**Crystals that contain barium: formation energy, mean nearest-neighbour distance and density from calculations**

For 8 crystals that contain barium we calculated the formation energy, mean nearest-neighbour distance and density with MACE-MPA-0 in MACE, and the table collects the results. We didn't compute the mean atomic mass. It is set by the formula of each crystal.

```
crystal                formation energy (eV/atom)  mean atomic mass (u)  mean nearest-neighbour distance (Å)  density (g/cm³)
BaNaCeBiO6 (F-43m)                        -2.2991                  60.5                                 2.33            6.141
BaCaTi2O6 (Imm2)                          -3.2222                  36.9                                 2.02            4.789
BaSrScNbO6 (P4/nmm)                       -3.1732                  45.9                                 2.18            5.361
BaTl2 (P6_3/mmc)                          -0.3802                 182.0                                 3.29            8.538
BaSrZrHfO6 (P4/mmm)                       -3.4443                  59.1                                 2.26            6.622
Ba2HfTiO6 (P4mm)                          -3.3765                  59.7                                 2.16            6.995
BaYCu2O5 (P4/mmm)                         -2.0013                  48.1                                 2.12            6.245
Ba3SrTa2O9 (P6_3/mmc)                     -3.1286                  67.0                                 2.18            6.497
```

If you scan the mean nearest-neighbour distance column, the top value belongs to BaTl2 with 3.29 Å and the bottom value to BaCaTi2O6 with 2.02 Å. Roughly speaking, the crystals that have the larger mean nearest-neighbour distance are also the ones with the higher mean atomic mass, though there are exceptions. Not every pair fits. For BaSrScNbO6 the mean nearest-neighbour distance is 2.18 Å and for Ba2HfTiO6 it is 2.16 Å, so BaSrScNbO6 is ahead there. Its mean atomic mass, however, is lower: 45.9 u for BaSrScNbO6, 59.7 u for Ba2HfTiO6.